**Calculated maximum gap near the Fermi level and maximum atomic spin moment of hydrogen interstitials**

Using CP2K with PBE, we calculated the maximum gap near the Fermi level and maximum atomic spin moment of 8 hydrogen interstitials. The table summarizes the values. All calculations used structures that had been relaxed beforehand with PBEsol.

| crystal | crystal structure | defect | max. gap near the Fermi level (eV) | max. spin moment of an atom (μB) |
|---|---|---|---|---|
| InCl | Cmcm | H interstitial, cell of 25 atoms | 0.55 | 0.205 |
| Na3AuS2 | R-3c | H interstitial, cell of 25 atoms | 1.00 | 0.399 |
| LiNbO3 | R-3 | H interstitial, cell of 41 atoms | 3.07 | 0.515 |
| GeSiC2 | P3m1 | H interstitial, cell of 37 atoms | 1.88 | 0.549 |
| Al2O3 | R-3c | H interstitial, cell of 41 atoms | 2.49 | 0.824 |
| SiO2 | P4_32_12 | H interstitial, cell of 25 atoms | 4.61 | 0.825 |
| VF2 | rutile | H interstitial, +0.5% biaxial strain in the (001) plane, cell of 25 atoms | 0.60 | 3.066 |
| Na3Cr3GeO8 | P2/m | H interstitial, cell of 31 atoms | 0.99 | 3.611 |

The maximum gap near the Fermi level does not follow the maximum atomic spin moment in any clear way across this set. The H interstitial in Al2O3 and the H interstitial in SiO2 have nearly the same maximum atomic spin moment (0.824 μB and 0.825 μB), yet their values of maximum gap near the Fermi level differ clearly: 2.49 eV and 4.61 eV.